The table lists the surface energy and electron affinity of 9 films with (10-10) faces, calculated with r2SCAN in the unnamed plane-wave code.

```json
[
  {"crystal": "SiO2(10-10)", "crystal structure": "P3_121", "film": "5.7 Å", "surface energy (J/m²)": 2.17, "electron affinity (eV)": 4.8},
  {"crystal": "InN(10-10)", "crystal structure": "wurtzite", "film": "9.3 Å", "surface energy (J/m²)": 1.43, "electron affinity (eV)": 4.7},
  {"crystal": "MgCdO2(10-10)", "crystal structure": "R-3m", "film": "4.5 Å", "surface energy (J/m²)": 1.70, "electron affinity (eV)": 4.5},
  {"crystal": "CdS(10-10)", "crystal structure": "wurtzite", "film": "14.6 Å", "surface energy (J/m²)": 0.42, "electron affinity (eV)": 4.4},
  {"crystal": "InAs(10-10)", "crystal structure": "wurtzite", "film": "14.9 Å", "surface energy (J/m²)": 0.50, "electron affinity (eV)": 4.4},
  {"crystal": "Al2Ga3InSb6(10-10)", "crystal structure": "P31m", "film": "13.1 Å", "surface energy (J/m²)": 0.51, "electron affinity (eV)": 3.9},
  {"crystal": "CdTe(10-10)", "crystal structure": "P3_121", "film": "17.0 Å", "surface energy (J/m²)": 0.46, "electron affinity (eV)": 3.9},
  {"crystal": "AlCuO2(10-10)", "crystal structure": "P6_3/mmc", "film": "9.9 Å", "surface energy (J/m²)": 1.15, "electron affinity (eV)": 3.1},
  {"crystal": "ThNa2F6(10-10)", "crystal structure": "P-62m", "film": "5.2 Å", "surface energy (J/m²)": 0.36, "electron affinity (eV)": 1.0}
]
```

Crystals with a higher surface energy mostly have a larger electron affinity as well. AlCuO2(10-10) departs from the tendency relative to CdS(10-10): a higher surface energy (1.15 J/m² against 0.42 J/m²) with a smaller electron affinity (3.1 eV against 4.4 eV). The extremes of electron affinity are 4.8 eV for SiO2(10-10) and 1.0 eV for ThNa2F6(10-10).